The table lists the change in volume per atom, substitution energy and distance to the site's neighbours of 15 gold-doped crystals, calculated with PBE in VASP.

| crystal | crystal structure | defect | change in volume (%) | substitution energy (eV) | mean distance to neighbours (Å) |
|---|---|---|---|---|---|
| Na2Pt | Cmcm | Au-doped, +1.5% biaxial strain in the (10-10) plane, cell of 24 atoms | 0.48 | -0.9 | 3.21 |
| PdPb2 | I4/mcm | Au-doped, cell of 24 atoms | 1.42 | 0.4 | 3.07 |
| Y2NiPtBi2 | R3m | Au-doped, cell of 24 atoms | 2.63 | 0.1 | 2.96 |
| PtSb | NiAs type | Au-doped, cell of 32 atoms | 0.78 | 0.8 | 2.86 |
| Zr2Ni | I4/mcm | Au-doped, cell of 24 atoms | 2.07 | -0.1 | 2.83 |
| PdPt | R-3m | Au-doped, cell of 32 atoms | 0.48 | 0.2 | 2.82 |
| Pt2Rh | CdI2 type | Au-doped, +1.5% biaxial strain in the (0001) plane, cell of 27 atoms | 0.65 | 0.4 | 2.82 |
| ScNiSb | half-Heusler | Au-doped, cell of 24 atoms | 2.61 | 0.8 | 2.78 |
| Al3Rh | P4/mmm | Au-doped, cell of 32 atoms | 0.72 | 1.4 | 2.74 |
| AlRu | CsCl type | Au-doped, cell of 32 atoms | 0.79 | -0.2 | 2.69 |
| Ti2AlPt2P | R3m | Au-doped, cell of 24 atoms | 1.24 | 2.3 | 2.65 |
| CoSi | P2_13 | Au-doped, cell of 32 atoms | 2.89 | 2.8 | 2.64 |
| VInCd2As4 | I-4 | Au-doped, cell of 32 atoms | -0.94 | 0.8 | 2.58 |
| Co | fcc | Au-doped, cell of 27 atoms | 2.50 | 0.7 | 2.58 |
| MgHgS2 | P-4m2 | Au-doped, cell of 32 atoms | -0.91 | 1.4 | 2.50 |

Here the change in volume per atom does not follow the distance to the site's neighbours in any clear pattern. The mean change in volume per atom is 2.44 % among the 3 crystals that contain nickel and 0.84 % among the rest. Au-doped Zr2Ni and Au-doped PdPt have nearly the same distance to the site's neighbours (2.83 Å and 2.82 Å), but their change in volume per atom differs clearly: 2.07 % against 0.48 %. The largest change in volume per atom belongs to Au-doped CoSi, at 2.89 %, and the smallest change in volume per atom to Au-doped VInCd2As4, at -0.94 %. Defect energies here are for neutral defects, with atoms exchanged with the pure elements.